The table below lists the band gap and maximum atomic spin moment of 6 sheets that contain gallium, all calculated with HSE06 in VASP. For the geometry, an earlier relaxation with PBEsol was used.

| crystal | band gap (eV) | max. spin moment of an atom (μB) |
|---|---|---|
| CrGaBr6 | 3.372 | 3.055 |
| GaFeCl2O2 | 3.284 | 4.120 |
| GaFeBr2O2 | 2.756 | 4.091 |
| CrGaS2Br2 | 1.754 | 2.996 |
| CrGaS2I2 | 1.587 | 3.022 |
| CrGaS2Cl2 | 1.585 | 2.978 |

CrGaBr6 has the largest band gap in the table, at 3.372 eV, and CrGaS2Cl2 the smallest, at 1.585 eV. Crystals with a larger band gap tend to have a larger maximum atomic spin moment as well, though not in every case. Compare CrGaBr6 with GaFeCl2O2. CrGaBr6 has a larger band gap, 3.372 eV against 3.284 eV, and still its maximum atomic spin moment, at 3.055 μB, is smaller than that of GaFeCl2O2, at 4.120 μB. Split the table in two. The 3 crystals that contain sulfur average 1.642 eV in band gap, the others 3.137 eV.